For 10 crystals that contain manganese, the table gives the net spin moment per atom and band gap. These are calculated values, obtained with LAK in VASP 6.6.1. The atomic positions and cell shapes come from an earlier relaxation with PBEsol. The mean atomic mass is not a result of the calculations. It follows directly from the formula of each crystal.

| crystal | net moment per atom (μB) | band gap (eV) | mean atomic mass (u) |
|---|---|---|---|
| MnTe (wurtzite) | 2.50 | 0.644 | 91.3 |
| MnFe3CoNiPt2 (Amm2) | 2.03 | 0.000 | 91.3 |
| Mn2NF (R-3m) | 1.79 | 0.000 | 35.7 |
| MnFeNi3Pt3 (Pmm2) | 1.34 | 0.000 | 109.0 |
| Mn3Zn4Cu (Cmmm) | 1.31 | 0.000 | 61.2 |
| MnCoAg2O4 (I-4m2) | 0.95 | 0.000 | 49.2 |
| LiMnPO4 (P-42_1m) | 0.71 | 3.191 | 22.4 |
| Mn3SeO6 (R3) | 0.70 | 0.879 | 34.0 |
| Mn3SO6 (R3) | 0.50 | 1.409 | 29.3 |
| MnBO3 (R-3) | 0.20 | 0.553 | 22.7 |

As a rule of thumb, a higher mean atomic mass goes with a smaller band gap in this table, with some exceptions. One exception: MnTe has a higher mean atomic mass than Mn2NF (91.3 u against 35.7 u), while its band gap is larger (0.644 eV against 0.000 eV). The mean band gap is 1.206 eV for the 5 crystals that contain oxygen and 0.129 eV for all the others. Calculations of this kind do not tell us whether all of these crystals can actually be made. Some of them exist only on paper.